The following data cover 7 crystals that contain tantalum. For each, the table gives the mean nearest-neighbour distance and formation energy, calculated with PBEsol in Quantum ESPRESSO 7.5.

| crystal | structure | mean nearest-neighbour distance (Å) | formation energy (eV/atom) |
|---|---|---|---|
| ZrTaCu2 | P4mm | 2.69 | 0.05 |
| TaCo6W | Fm-3m | 2.52 | −0.16 |
| KTaS3 | R3m | 2.51 | −1.04 |
| TaNbSe5 | I4mm | 2.42 | −0.22 |
| Ta2W2CN3 | Imm2 | 2.18 | −0.79 |
| TaVS5 | P2_1/m | 2.18 | −0.59 |
| Sr2TaGaO6 | I4/m | 2.10 | −2.87 |

The highest formation energy in the table belongs to ZrTaCu2 (0.05 eV/atom). The lowest formation energy belongs to Sr2TaGaO6 (−2.87 eV/atom). Broadly, the formation energy follows the mean nearest-neighbour distance: a larger mean nearest-neighbour distance mostly goes with a higher formation energy. Compare KTaS3 with TaVS5: the mean nearest-neighbour distance of KTaS3 is larger (2.51 Å against 2.18 Å), while its formation energy is lower (−1.04 eV/atom against −0.59 eV/atom). This runs against the tendency.